This entry collects the Poisson's ratio and Young's modulus of 13 crystals that contain silicon. The values are results of PET-OMAD-S calculations performed with UPET 0.3.1.

| crystal | structure | Poisson's ratio | Young's modulus (GPa) |
|---|---|---|---|
| NiPt3Si8 | Pm-3m | 0.42 | 73 |
| Si7Sn | P3m1 | 0.28 | 103 |
| TiNbMo2Si8 | Pm | 0.27 | 219 |
| Si4GeSn | I-4m2 | 0.28 | 96 |
| Si3GeC2 | C222 | 0.22 | 242 |
| NbWSi2Ge2 | Cm | 0.20 | 310 |
| Si3Ge9Sn4 | P3m1 | 0.28 | 78 |
| W2Si3Ge | Cm | 0.19 | 383 |
| Hf3Si5C8 | P-4 | 0.34 | 175 |
| K4Na4SiGe3As8 | C2 | 0.35 | 20 |
| Si3Ge | P-3m1 | 0.26 | 121 |
| Ti3W3Si4 | Amm2 | 0.26 | 288 |
| Si3GeSnC3 | Cm | 0.24 | 222 |

Crystals with a higher Young's modulus tend, on the whole, to have a lower Poisson's ratio. An exception is found in Hf3Si5C8 and Si7Sn. The Young's modulus of Hf3Si5C8 is higher (175 GPa against 103 GPa), but its Poisson's ratio, at 0.34, is higher than that of Si7Sn, at 0.28. The values of Poisson's ratio lie between 0.19, found for W2Si3Ge, and 0.42, found for NiPt3Si8.